The formation energy and band gap given here for 11 crystals of space group P3m1 that contain selenium are computed values. They come from PBE calculations carried out with ABINIT. The mean atomic mass in the table comes from the formula alone. No calculation was needed for it.

```
crystal,mean atomic mass (u),formation energy (eV/atom),band gap (eV)
Mg2ZnCd3Se2S4,61.45,-0.8898,1.47
ZnCd3Hg2Se5S,102.56,-0.4781,0.00
MgZn5Cd2Se8,75.49,-0.7349,0.87
Zn3Se2S,64.36,-0.7360,1.24
Cd3Se2S,87.87,-0.6342,0.55
Zn3Cd3Se2S4,68.30,-0.6856,1.07
ZnHgSe2,105.98,-0.4219,0.00
Zn6TeSe2S3,64.50,-0.6839,0.18
Hg6TeSe2S3,132.11,-0.1485,0.00
Mg3Cd3Se2S4,58.03,-0.9873,1.66
CoPd3Te2Se2,98.92,-0.2203,0.00
```

There is an inverse tendency between formation energy and band gap. Crystals with a higher formation energy mostly show a smaller band gap. Compare Cd3Se2S with Zn6TeSe2S3. The formation energy is −0.6342 eV/atom for Cd3Se2S and −0.6839 eV/atom for Zn6TeSe2S3. The band gap, however, is 0.55 eV for Cd3Se2S and 0.18 eV for Zn6TeSe2S3, so that of Cd3Se2S is larger. Compare Zn3Cd3Se2S4 and Zn6TeSe2S3. Their formation energies are −0.6856 eV/atom and −0.6839 eV/atom, nearly equal. Their band gaps are 1.07 eV and 0.18 eV, clearly different. Averaged over the 3 crystals that contain magnesium, the band gap is 1.33 eV. Averaged over the rest, it is 0.38 eV. Band gaps calculated with PBE are usually smaller than measured ones.